**Log entry: density and volume per atom of crystals that contain arsenic**

This entry collects 12 crystals that contain arsenic. For each one I list the density and volume per atom, calculated in MACE at the MACE-MPA-0 level.

```
crystal         structure  density (g/cm³)  volume per atom (Å³)
Ni2AsP              P-6m2              6.8                13.577
BaZnAsI              Pmm2              4.2                40.053
GaBAsN               P3m1              5.3                13.237
Cs4Si2As3P             Cm              4.0                34.993
Al2Ga5SbAs6           R3m              4.7                24.460
Al2Ga2In4SbAs7       Amm2              4.9                27.235
K2SnBiAsS6             P3              3.7                27.751
In4AsN3              Amm2              6.3                18.905
VAs                  Pnma              6.9                15.198
Al4Ga4As5P3            Pm              3.9                22.555
GeAs3               Im-3m              6.1                20.191
Ga3As2P                Cm              4.8                22.656
```

I get the smallest volume per atom for GaBAsN (13.237 Å³) and the largest volume per atom for BaZnAsI (40.053 Å³). On the whole the volume per atom falls as the density rises, with some exceptions.

One exception is Al2Ga2In4SbAs7: its density is higher than that of Al4Ga4As5P3 (4.9 g/cm³ against 3.9 g/cm³), yet its volume per atom is larger (27.235 Å³ against 22.555 Å³). Although Al2Ga2In4SbAs7 takes more room per atom than Al4Ga4As5P3, it comes out denser, because its atoms average 81 u while those of Al4Ga4As5P3 average 53 u. There is one more case of this kind. Although the density of BaZnAsI (4.2 g/cm³) is higher than that of K2SnBiAsS6 (3.7 g/cm³), the volume per atom of BaZnAsI is larger, 40.053 Å³ compared with 27.751 Å³ for K2SnBiAsS6. The higher density of BaZnAsI comes from its heavier atoms. The mean atomic mass is 101 u for BaZnAsI and 61 u for K2SnBiAsS6, which more than makes up for the larger volume per atom of BaZnAsI.